### Results for point defects in crystals that contain germanium: change in volume per atom and distance to the site's neighbours

Calculations with PBEsol in GPAW gave the change in volume per atom and distance to the site's neighbours of the 13 point defects in crystals that contain germanium shown below.

<table>
<tr><th>crystal</th><th>crystal structure</th><th>defect</th><th>change in volume (%)</th><th>mean distance to neighbours (Å)</th></tr>
<tr><td>SiGe7</td><td>Amm2</td><td>B-doped, cell of 32 atoms</td><td>-2.711</td><td>2.1393</td></tr>
<tr><td>SiGe2</td><td>I-4m2</td><td>5% Sb</td><td>1.653</td><td>2.5907</td></tr>
<tr><td>Si5Ge3</td><td>P3m1</td><td>B-doped, cell of 32 atoms</td><td>-2.709</td><td>2.1252</td></tr>
<tr><td>Si14GeC</td><td>P3m1</td><td>Sn-doped, cell of 64 atoms</td><td>0.751</td><td>2.4905</td></tr>
<tr><td>KAlGeO4</td><td>P31c</td><td>25% Si</td><td>-0.877</td><td>1.6467</td></tr>
<tr><td>SiGe5C2</td><td>R3m</td><td>Al-doped, cell of 32 atoms</td><td>0.015</td><td>2.3564</td></tr>
<tr><td>Si3Ge5</td><td>Cm</td><td>8.33% P</td><td>0.067</td><td>2.4195</td></tr>
<tr><td>Si3Ge4Sn</td><td>Amm2</td><td>12.5% Sb, +2.4% biaxial strain in the (001) plane</td><td>1.854</td><td>2.6659</td></tr>
<tr><td>Si7Ge</td><td>R3</td><td>As-doped, −1.5% biaxial strain in the (0001) plane, cell of 32 atoms</td><td>0.230</td><td>2.4350</td></tr>
<tr><td>Ga2GeS</td><td>I-42d</td><td>Si-doped, cell of 32 atoms</td><td>-0.291</td><td>2.3971</td></tr>
<tr><td>Si5Ge6Sn</td><td>P3m1</td><td>B-doped, cell of 48 atoms</td><td>-1.658</td><td>2.1647</td></tr>
<tr><td>GeSn</td><td>zinc blende</td><td>Ga-doped, cell of 32 atoms</td><td>-1.375</td><td>2.4847</td></tr>
<tr><td>Ti4Si3Ge</td><td>Pmmm</td><td>6.25% Nb</td><td>0.482</td><td>2.7774</td></tr>
</table>

Ti4Si3Ge with 6.25% Nb shows the largest distance to the site's neighbours of the set, 2.7774 Å, and KAlGeO4 with 25% Si the smallest, 1.6467 Å. Where the change in volume per atom is larger, the distance to the site's neighbours is mostly larger too. The trend does not hold for Al-doped SiGe5C2 against Ga-doped GeSn. Although Al-doped SiGe5C2 has a larger change in volume per atom, 0.015 % compared with -1.375 %, its distance to the site's neighbours of 2.3564 Å is smaller than the 2.4847 Å of Ga-doped GeSn. SiGe2 with 5% Sb and Ti4Si3Ge with 6.25% Nb form a further exception. Although SiGe2 with 5% Sb has a larger change in volume per atom (1.653 %, compared with 0.482 % for Ti4Si3Ge with 6.25% Nb), its distance to the site's neighbours is smaller: 2.5907 Å, compared with 2.7774 Å.